We calculated the distance to the site's neighbours, density of states near the Fermi level, maximum atomic spin moment and change in volume per atom of 6 point defects in crystals that contain sulfur with rev-vdW-DF2, using VASP. The table collects the results.

| crystal | crystal structure | defect | mean distance to neighbours (Å) | DOS within 0.4 eV of the Fermi level (states/eV per atom) | max. spin moment of an atom (μB) | change in volume (%) |
|---|---|---|---|---|---|---|
| TiMoTe2S2 | P-6m2 | W-doped, cell of 24 atoms | 2.72 | 0.63 | 0.175 | 0.131 |
| VS2 | P6_3/mmc | Sc-doped, cell of 24 atoms | 2.49 | 0.60 | 0.713 | 2.797 |
| TaCrS4 | P-6m2 | Sn-doped, cell of 24 atoms | 2.55 | 0.59 | 1.458 | 6.388 |
| TiMoS4 | P-6m2 | V-doped, cell of 24 atoms | 2.36 | 0.29 | 0.687 | −1.388 |
| PtSeS | P3m1 | Cr-doped, cell of 27 atoms | 2.44 | 0.20 | 2.665 | −0.173 |
| VMo3SeS7 | P3m1 | 11.1% Cr | 2.33 | 0.19 | 0.646 | −0.876 |

The change in volume per atom ranges from −1.388 % for V-doped TiMoS4 up to 6.388 % for Sn-doped TaCrS4. Crystals with a larger distance to the site's neighbours mostly have a larger change in volume per atom too. Compare W-doped TiMoTe2S2 and Sc-doped VS2. The distance to the site's neighbours of W-doped TiMoTe2S2 is larger, 2.72 Å against 2.49 Å, but its change in volume per atom is smaller: 0.131 % against 2.797 %.